### Calculated minimum direct gap, effective hole mass and effective electron mass of crystals that contain selenium

Using GPAW 26.7.0 with local orbitals, we computed the minimum direct gap, effective hole mass and effective electron mass of 10 crystals that contain selenium at the LDA level. The results are listed in the table. All calculations were performed on structures that had previously been relaxed with PBEsol. Unlike the other columns, the mean atomic mass does not result from the calculations and is obtained from the formula alone.

```
crystal,structure,mean atomic mass (u),minimum direct gap (eV),hole mass (mₑ),electron mass (mₑ)
ZnCdSeS,R3m,72.2,0.970,0.22,0.091
ZnBeCd2Se4,Pmm2,76.9,0.976,0.21,0.098
MgBeCd2Se4,Pmm2,71.8,1.246,0.26,0.123
MgCdSeS,R3m,61.9,1.443,0.36,0.143
BeCdSeS,R3m,58.1,1.736,0.36,0.168
BeCd2PbSe4,Pmm2,94.6,1.046,0.42,0.177
Ge2PbTe2Se,P3m1,114.4,0.509,0.10,0.184
CdPbSeS,R3m,107.7,0.818,0.43,0.205
Ge2SnTe2Se,P3m1,99.7,0.361,0.09,0.219
Al2In2SeS3,Pm,57.3,1.708,0.52,0.328
```

With a minimum direct gap of 1.736 eV, BeCdSeS stands at the upper end of the range, while Ge2SnTe2Se, at 0.361 eV, marks the lower end. In general, the mean atomic mass decreases as the minimum direct gap increases, so that a larger minimum direct gap mostly goes with a lower mean atomic mass.

Comparing BeCd2PbSe4 and ZnCdSeS shows a deviation from this behaviour, since BeCd2PbSe4 combines a larger minimum direct gap (1.046 eV against 0.970 eV) with a mean atomic mass that is higher (94.6 u against 72.2 u). The mean minimum direct gap is 1.335 eV among the 5 crystals that contain sulfur and 0.828 eV among the remaining ones. These results do not indicate whether each crystal can be prepared, and some of the structures exist only on paper.